**Calculated band gaps of crystals of three elements**

Calculations with revPBE, carried out in Quantum ESPRESSO, provide the band gaps of the 11 crystals of three elements listed in the table below. The crystal structures used in these calculations had previously been relaxed with rev-vdW-DF2. Unlike the other columns, the mean atomic mass is not calculated but is determined by the formula alone. The band gaps reported here were obtained with revPBE, which usually underestimates them relative to measurement.

| crystal | structure | band gap (eV) | mean atomic mass (u) |
|---|---|---|---|
| AlB5As6 | Amm2 | 0.0 | 44.2 |
| AlB3N4 | P-6m2 | 2.3 | 14.4 |
| ZnPbS2 | P-6m2 | 0.5 | 84.2 |
| CdSn5O6 | P4mm | 0.3 | 66.8 |
| B3SbN4 | P-6m2 | 0.0 | 26.3 |
| MgSn5O6 | P4mm | 0.6 | 59.5 |
| HgPbS2 | P-6m2 | 0.0 | 118.0 |
| TaWTe4 | P-6m2 | 0.0 | 145.9 |
| WMoO6 | Amm2 | 0.2 | 47.0 |
| InB5As6 | Amm2 | 0.0 | 51.5 |
| CdSnO2 | P4/nmm | 1.0 | 65.8 |

For the crystals considered here, the band gap and the mean atomic mass vary largely independently of each other.